## Computed density and mean nearest-neighbour distance of crystals of three elements

Calculations with SevenNet-0 in SevenNet yield the density and mean nearest-neighbour distance for 16 crystals of three elements. These values make up the table. The mean atomic mass in the table comes from the chemical formula, not from the calculations.

| crystal | density (g/cm³) | mean nearest-neighbour distance (Å) | mean atomic mass (u) |
|---|---|---|---|
| AlPO4 (C222_1) | 2.1 | 1.5721 | 20 |
| Si3GeO8 (P-4) | 2.5 | 1.6402 | 24 |
| Al4SbP3 (R3m) | 3.0 | 2.3988 | 40 |
| TiMn4Al8 (I4/mmm) | 4.3 | 2.5487 | 37 |
| CdSiAs2 (I-42d) | 4.8 | 2.4733 | 73 |
| VInO4 (P-42_1m) | 5.4 | 1.9052 | 38 |
| MgPdO2 (Pmna) | 5.4 | 2.0296 | 41 |
| ZrTiO4 (R-3m) | 5.4 | 2.1123 | 34 |
| Ga3AsN2 (Imm2) | 5.7 | 2.0873 | 52 |
| In4BiAs3 (P-43m) | 5.8 | 2.7355 | 112 |
| SrPb2F6 (P-3m1) | 6.5 | 2.5554 | 68 |
| TiNbCo4 (Pmma) | 8.3 | 2.4881 | 63 |
| FeNi2Ge (P4/mmm) | 8.7 | 2.5355 | 61 |
| CdNi3N (Pm-3m) | 8.8 | 2.0850 | 60 |
| MnFeNi (P3m1) | 8.8 | 2.4032 | 56 |
| Co7Cu2Ag3 (P3m1) | 9.2 | 2.5246 | 72 |

Among these crystals, In4BiAs3 reaches the largest mean nearest-neighbour distance. The crystal with the smallest mean nearest-neighbour distance is AlPO4. Crystals with a larger mean nearest-neighbour distance tend to have a higher mean atomic mass as well. TiMn4Al8 and CdNi3N form an exception. The mean nearest-neighbour distance of TiMn4Al8 (2.5487 Å) is larger than that of CdNi3N (2.0850 Å). Even so, the mean atomic mass of TiMn4Al8 (37 u) is lower than that of CdNi3N (60 u).